## Computed band gap, density and volume per atom across crystals that contain selenium

The following table gives band gap, density and volume per atom for each of 9 crystals that contain selenium, as calculated at the r2SCAN level in VASP.

| crystal | structure | band gap (eV) | density (g/cm³) | volume per atom (Å³) |
|---|---|---|---|---|
| Ni3Pb2Se2 | R-3m | 0.00 | 9.455 | 18.777 |
| PdSe | rock salt | 0.00 | 8.489 | 18.133 |
| PdSbSe | P2_13 | 0.00 | 7.824 | 21.730 |
| Pb5SeS4 | I4/mmm | 0.62 | 7.643 | 27.010 |
| Zn2HgTe2Se | P3m1 | 0.19 | 6.379 | 28.873 |
| AlTlSe2 | I4/mcm | 0.89 | 6.074 | 26.609 |
| In4Cu2AsPSe4 | C222 | 0.00 | 5.484 | 25.438 |
| Zn6Te3Se2S | P3m1 | 0.88 | 5.334 | 25.035 |
| Zr3TiSe2O6 | Pm | 1.22 | 5.247 | 15.176 |

The band gap and the density tend to move in opposite directions: a larger band gap usually comes with a lower density. Against this trend, Pb5SeS4 has a larger band gap than In4Cu2AsPSe4 (0.62 eV versus 0.00 eV), and still the density of Pb5SeS4 is higher: 7.643 g/cm³ against 5.484 g/cm³.